## Results for crystals that contain arsenic: Debye temperature, Poisson's ratio and volume per atom

The table below lists the Debye temperature, Poisson's ratio and volume per atom of 7 crystals that contain arsenic, calculated with SevenNet-l3i5+D3(BJ) in SevenNet.

| crystal | structure | elastic Debye temperature (K) | Poisson's ratio | volume per atom (Å³) |
|---|---|---|---|---|
| GaIn5As6 | Cm | 222.23 | 0.3240 | 27.623 |
| AlAs | zinc blende | 333.44 | 0.3204 | 22.783 |
| AlInAs2 | I-42d | 262.44 | 0.3139 | 25.616 |
| Al4SbAs2P | Amm2 | 322.11 | 0.3115 | 23.689 |
| Al2In3As3P2 | R3m | 291.04 | 0.2966 | 25.078 |
| B5SbAs2P2 | Imm2 | 539.70 | 0.2806 | 13.393 |
| As2O3 | Fd-3m | 198.71 | 0.1727 | 16.838 |

The highest Poisson's ratio in the table belongs to GaIn5As6 and the lowest Poisson's ratio to As2O3. Crystals with a higher Poisson's ratio tend to have a larger volume per atom as well. Not every pair fits. Take AlAs (Poisson's ratio 0.3204, volume per atom 22.783 Å³) and Al2In3As3P2 (Poisson's ratio 0.2966, volume per atom 25.078 Å³): AlAs has the higher Poisson's ratio, yet its volume per atom is smaller. The 4 crystals that contain aluminium have a mean Poisson's ratio of 0.3106, the others one of 0.2591.